# Computed mean nearest-neighbour distance, lattice parameter c and Fermi velocity of crystals of space group R-3m

This table records the calculated mean nearest-neighbour distance, lattice parameter c and Fermi velocity for 6 crystals of space group R-3m. All calculations were done with r2SCAN+D3(BJ)+SOC in the unnamed code.

```
crystal,mean nearest-neighbour distance (Å),c (Å),mean Fermi velocity (×10⁵ m/s)
LaZrN2,2.3685,17.63,7.4
Hf2C,2.2591,15.63,3.8
YZrN2,2.3239,16.43,8.5
Zr2C,2.2925,16.05,4.0
Ta2C,2.1686,14.91,3.5
LuZrN2,2.3015,16.10,8.4
```

Sorted by lattice parameter c, the crystals stood in exactly the same order as when sorted by mean nearest-neighbour distance, without exception. LaZrN2 gave the largest mean nearest-neighbour distance of all the crystals listed (2.3685 Å), and Ta2C gave the smallest mean nearest-neighbour distance (2.1686 Å).